## Results on mean nearest-neighbour distance and density for crystals of two elements

So far, 8 crystals of two elements have been calculated with PET-OMAD-S in UPET, and their mean nearest-neighbour distance and density are listed in the table. Mean atomic masses were taken from the formulas, not from the calculations.

\begin{tabular}{lrrr}
\hline
crystal & mean nearest-neighbour distance (Å) & mean atomic mass (u) & density (g/cm³) \\
\hline
GeSn (P3m1) & 2.624 & 95.67 & 5.53 \\
SiGe5 (P-3m1) & 2.425 & 65.21 & 4.87 \\
GaBr3 (R-3c) & 2.558 & 77.36 & 5.02 \\
InPd2 (Pnma) & 2.717 & 109.22 & 11.21 \\
RuRe (P-3m1) & 2.650 & 143.64 & 17.12 \\
Ta2Ag (Fmmm) & 2.792 & 156.59 & 15.11 \\
MoN (rock salt) & 2.147 & 54.98 & 9.23 \\
Ta3Si (Pm-3n) & 2.609 & 142.73 & 14.56 \\
\hline
\end{tabular}

As a rule, a higher mean atomic mass goes along with a larger mean nearest-neighbour distance in this table. For RuRe and InPd2, things go the other way: RuRe leads in mean atomic mass with 143.64 u against 109.22 u, but its mean nearest-neighbour distance is smaller, at 2.650 Å compared with 2.717 Å. The largest mean nearest-neighbour distance in the table belongs to Ta2Ag, at 2.792 Å, and the smallest to MoN, at 2.147 Å.